### Formation energy, lattice parameter a and maximum atomic spin moment of crystals of space group P-6m2 that contain sulfur

Listed are 11 crystals of space group P-6m2 that contain sulfur with their formation energy, lattice parameter a and maximum atomic spin moment, as calculated with PBE+D3(BJ) in VASP 6.6.1.

```json
[
  {"crystal": "TaReW2S8", "formation energy (eV/atom)": -0.8490, "a (Å)": 3.2085, "max. spin moment of an atom (μB)": 0.000},
  {"crystal": "NbVMo2S8", "formation energy (eV/atom)": -1.0305, "a (Å)": 3.1853, "max. spin moment of an atom (μB)": 0.761},
  {"crystal": "TaFeS4", "formation energy (eV/atom)": -0.7656, "a (Å)": 3.2334, "max. spin moment of an atom (μB)": 1.502},
  {"crystal": "VAlS4", "formation energy (eV/atom)": -0.7433, "a (Å)": 3.2661, "max. spin moment of an atom (μB)": 0.724},
  {"crystal": "FeSbS4", "formation energy (eV/atom)": -0.1239, "a (Å)": 3.3984, "max. spin moment of an atom (μB)": 1.775},
  {"crystal": "NbReMo2S8", "formation energy (eV/atom)": -0.8819, "a (Å)": 3.2027, "max. spin moment of an atom (μB)": 0.357},
  {"crystal": "V2SeS3", "formation energy (eV/atom)": -0.9135, "a (Å)": 3.1723, "max. spin moment of an atom (μB)": 0.752},
  {"crystal": "NbVSe2S2", "formation energy (eV/atom)": -0.8735, "a (Å)": 3.2876, "max. spin moment of an atom (μB)": 0.742},
  {"crystal": "VSnS4", "formation energy (eV/atom)": -0.5153, "a (Å)": 3.3902, "max. spin moment of an atom (μB)": 0.665},
  {"crystal": "V3WSe4S4", "formation energy (eV/atom)": -0.8260, "a (Å)": 3.2090, "max. spin moment of an atom (μB)": 0.792},
  {"crystal": "VMo2SnS8", "formation energy (eV/atom)": -0.7248, "a (Å)": 3.2615, "max. spin moment of an atom (μB)": 0.764}
]
```

The lattice parameter a ranges from 3.1723 Å for V2SeS3 to 3.3984 Å for FeSbS4. Crystals with a larger lattice parameter a mostly have a higher formation energy.

One exception is NbVSe2S2 compared with TaFeS4: its lattice parameter a is larger (3.2876 Å against 3.2334 Å), but its formation energy is lower (-0.8735 eV/atom against -0.7656 eV/atom). For FeSbS4 and VSnS4, the lattice parameter a is nearly equal (3.3984 Å, 3.3902 Å), whereas the formation energy is clearly not (-0.1239 eV/atom, -0.5153 eV/atom). Calculations of this kind do not show whether all of these crystals can be made, and some exist only on paper.